Computed maximum gap near the Fermi level, change in volume per atom and distance to the site's neighbours for point defects in crystals that contain arsenic

The following 9 point defects in crystals that contain arsenic are shown with maximum gap near the Fermi level, change in volume per atom and distance to the site's neighbours. The calculations used PBEsol and were run in VASP.

\begin{tabular}{lrrrrr}
\hline
crystal & crystal structure & defect & max. gap near the Fermi level (eV) & change in volume (\%) & mean distance to neighbours (Å) \\
\hline
KNaMg2As2 & Pmm2 & 25\% Ge, −1.5\% biaxial strain in the (100) plane & 0.95 & 0.19 & 2.726 \\
AlAs & wurtzite & Sn-doped, cell of 36 atoms & 1.07 & 1.51 & 2.658 \\
Al3InAs3P & Cm & Cd-doped, cell of 32 atoms & 1.24 & -0.16 & 2.591 \\
Al3AsP2 & C222 & Cd-doped, cell of 24 atoms & 1.00 & 1.45 & 2.543 \\
Ga2In2AsP3 & Pmm2 & 8.33\% Ge & 0.30 & 0.73 & 2.498 \\
Al2Ga3As2P3 & R3m & Zn-doped, cell of 30 atoms & 0.88 & -0.32 & 2.407 \\
Na3AsSe3 & P2\_13 & S-doped, cell of 28 atoms & 1.98 & -0.93 & 2.268 \\
Al4As3P & Amm2 & N-doped, cell of 32 atoms & 0.79 & -3.98 & 2.011 \\
B3Sb2As & P3m1 & 12.5\% C & 0.35 & -7.28 & 1.713 \\
\hline
\end{tabular}

Where the change in volume per atom is larger, the distance to the site's neighbours is mostly larger as well. Cd-doped Al3AsP2 and KNaMg2As2 with 25% Ge go against this. The change in volume per atom of Cd-doped Al3AsP2 is larger, 1.45 % against 0.19 %. Yet its distance to the site's neighbours is smaller, 2.543 Å against 2.726 Å. The change in volume per atom ranges from -7.28 % for B3Sb2As with 12.5% C to 1.51 % for Sn-doped AlAs.